Calculated distance to the site's neighbours and change in volume per atom of point defects in crystals that contain selenium

Every value in the table below is a calculated one: the unnamed code was used with r2SCAN+D3(BJ) to obtain the distance to the site's neighbours and change in volume per atom of 14 point defects in crystals that contain selenium.

| crystal | crystal structure | defect | mean distance to neighbours (Å) | change in volume (%) |
|---|---|---|---|---|
| MoSe2 | P6_3/mmc | 25% Ca | 2.8728 | 5.69 |
| TiSe2 | CdI2 type | 11.1% Hf | 2.6317 | 1.93 |
| AlCuSe2 | I-42d | Br-doped, cell of 32 atoms | 3.1457 | 1.52 |
| WSeS | C2/m | Sb-doped, cell of 24 atoms | 2.7627 | 1.46 |
| TiSe5 | Cmcm | 3.33% Te | 2.7098 | 1.07 |
| HfSe2 | CdI2 type | Bi-doped, cell of 27 atoms | 2.9913 | 0.93 |
| GeSeS | P-3m1 | In-doped, cell of 24 atoms | 2.5681 | 0.91 |
| Cu2ZnSnSe4 | I-4 | Li-doped, cell of 32 atoms | 2.4639 | 0.57 |
| NbWTeSe3 | P3m1 | P-doped, cell of 24 atoms | 2.4156 | −0.18 |
| TaMo3Se2S6 | Pm | N-doped, cell of 24 atoms | 1.9916 | −0.35 |
| NbWSeS3 | Cm | P-doped, cell of 24 atoms | 2.4341 | −0.55 |
| BeCdHgSe3 | P3m1 | Au-doped, cell of 24 atoms | 2.5616 | −1.79 |
| ZrSe3 | P2_1/m | Al-doped, cell of 32 atoms | 2.3526 | −3.14 |
| InSe | R3m | 12.5% Ir | 2.6141 | −8.20 |

Of all the crystals in the table, MoSe2 with 25% Ca has the largest change in volume per atom, at 5.69 %, and InSe with 12.5% Ir the smallest change in volume per atom, at −8.20 %. If you sort the table by distance to the site's neighbours, you will find that a larger distance to the site's neighbours generally means a larger change in volume per atom. One exception is worth pointing out: InSe with 12.5% Ir has a larger distance to the site's neighbours than P-doped NbWTeSe3 (2.6141 Å against 2.4156 Å), but its change in volume per atom is smaller, −8.20 % compared with −0.18 %. Compare In-doped GeSeS and InSe with 12.5% Ir. Their distance to the site's neighbours is very similar, 2.5681 Å against 2.6141 Å, while the change in volume per atom is 0.91 % for In-doped GeSeS and −8.20 % for InSe with 12.5% Ir.